We calculated the mean nearest-neighbour distance and density for 9 crystals of space group P2_13, using LDA in CP2K, and collected the results in the table that follows. The mean atomic mass is just the formula worked out, not something the calculations produce.

```
crystal  mean atomic mass (u)  mean nearest-neighbour distance (Å)  density (g/cm³)
NiSi                    43.39                                2.322             6.66
NiGe                    65.66                                2.404             8.94
AlCo                    42.96                                2.329             6.31
CoGe                    65.78                                2.335             9.43
CoSi                    43.51                                2.281             7.02
SnSO                    55.59                                2.282             6.03
GeO2                    34.88                                1.709             3.88
AlNi                    42.84                                2.358             6.20
SnO2                    50.24                                1.898             4.37
```

If you run down the column, NiGe has the largest mean nearest-neighbour distance at 2.404 Å, and GeO2 has the smallest at 1.709 Å. There is a tendency here: where the mean nearest-neighbour distance is larger, the density is usually higher too. The tendency does not hold for every pair. AlNi has the larger mean nearest-neighbour distance (2.358 Å against 2.281 Å for CoSi), yet its density of 6.20 g/cm³ is lower than that of CoSi, at 7.02 g/cm³. For NiSi and CoGe the mean nearest-neighbour distance barely differs (2.322 Å, 2.335 Å), whereas the density clearly does (6.66 g/cm³, 9.43 g/cm³).